## Mean nearest-neighbour distance and density of crystals that contain lead from calculation

I ran PET-OMAD-S calculations in UPET for 14 crystals that contain lead, and the table gives the mean nearest-neighbour distance and density that came out of them.

```
crystal            mean nearest-neighbour distance (Å)  density (g/cm³)
Zr3HfPb8 (Cm)                                     3.07            11.84
PbTe (Cmcm)                                       3.24             8.18
SnPb3Se4 (Pm-3m)                                  3.03             7.84
GeSn2Pb4C (P-4m2)                                 2.65             7.73
SnPb3S4 (Cmmm)                                    2.91             7.16
SnPbSeS (P2/m)                                    2.95             6.96
HgPbTe2 (P6_3mc)                                  2.89             6.89
Li2SnPb (P4/mmm)                                  2.99             6.84
SnPbF4 (C222_1)                                   2.22             6.34
Zn2PbTe2Se (Imm2)                                 2.63             5.99
Cd2PbSe3 (P3m1)                                   2.68             5.93
ScPb2PS6 (Fm-3m)                                  2.45             5.55
CdPbS2 (R3m)                                      2.59             5.46
Si7Pb (R3m)                                       2.38             3.81
```

On the whole, the mean nearest-neighbour distance is larger where the density is higher, though not in every case. Compare GeSn2Pb4C with Li2SnPb. Although GeSn2Pb4C has the higher density, 7.73 g/cm³ against 6.84 g/cm³, its mean nearest-neighbour distance of 2.65 Å is smaller than that of Li2SnPb, 2.99 Å. Comparing SnPbF4 with CdPbS2 gives another exception. With 6.34 g/cm³ against 5.46 g/cm³, the density of SnPbF4 is higher, whereas its mean nearest-neighbour distance is smaller: 2.22 Å against 2.59 Å. I find the largest mean nearest-neighbour distance for PbTe, 3.24 Å, and the smallest for SnPbF4, 2.22 Å.